The 19 films with (001) faces in the table below are compared by their surface energy and mean nearest-neighbour distance. Every entry is a calculated value, obtained with PET-OMat-S as implemented in UPET.

```
crystal,crystal structure,film,surface energy (J/m²),mean nearest-neighbour distance (Å)
PbS(001),rock salt,6.0 Å,0.09,2.687
PdSe2(001),Pa-3,9.4 Å,0.20,2.472
LaTe(001),rock salt,16.2 Å,0.33,3.191
Al5Ag(001),P2/m,20.8 Å,0.73,2.838
Al3Ag(001),C2/m,14.4 Å,0.79,2.779
Ni3Sn4(001),C2/m,10.2 Å,0.84,2.568
Al2Cu(001),P2/m,19.7 Å,0.92,2.627
PtGe2(001),Pnnm,4.4 Å,0.93,2.494
CeSi(001),Pnma,5.9 Å,0.98,2.679
LaNiSi2(001),Cmcm,8.2 Å,1.26,2.524
ZnBi2O6(001),P4_2/mnm,14.9 Å,1.49,2.101
NiRuGe2(001),P2_1,9.5 Å,1.66,2.419
TiSi2(001),Cmcm,5.4 Å,1.72,2.489
Ti2N(001),I4_1/amd,11.0 Å,1.84,2.057
SiO2(001),P4_12_12,8.9 Å,1.91,1.597
RuSi(001),P2_13,11.7 Å,2.09,2.415
CoWP(001),Pnma,13.5 Å,2.32,2.260
Co(001),fcc,14.1 Å,2.60,2.468
Cr(001),bcc,10.0 Å,3.45,2.479
```

Crystals with a larger mean nearest-neighbour distance tend, on the whole, to have a lower surface energy. The trend fails for CeSi(001) against PdSe2(001): CeSi(001) leads in mean nearest-neighbour distance (2.679 Å against 2.472 Å), but its surface energy is higher (0.98 J/m² against 0.20 J/m²). The mean nearest-neighbour distance ranges from 1.597 Å for SiO2(001) to 3.191 Å for LaTe(001).